This page collects calculated band gaps for 10 crystals that contain selenium. The calculations were carried out in PySCF at the WC level. Prior to these calculations, the structures were relaxed with rev-vdW-DF2. No calculation is needed for the mean atomic mass, which is given by the formula. Measured band gaps are usually larger than those calculated with WC.

```
crystal	structure	band gap (eV)	mean atomic mass (u)
Ge2SeS	Pmc2_1	0.887	64.07
Ge2SeS	Cc	0.819	64.07
Ge2SeS	Pmn2_1	0.758	64.07
Ge4Se3S	Pm	0.701	69.94
PbSe	Cmcm	0.658	143.09
Mo2TeSe2S	P3m1	0.562	84.92
GeSe	Pnma	0.560	75.80
ZnPbSe2	P-6m2	0.294	107.63
TaMoTe2Se2	P3m1	0.000	115.01
ZrWSnSe6	P3m1	0.000	96.40
```

In general, the band gap is smaller where the mean atomic mass is higher. PbSe and ZrWSnSe6 go against this. Although the mean atomic mass of PbSe (143.09 u) is higher than that of ZrWSnSe6 (96.40 u), a larger band gap is obtained for PbSe: 0.658 eV against 0.000 eV.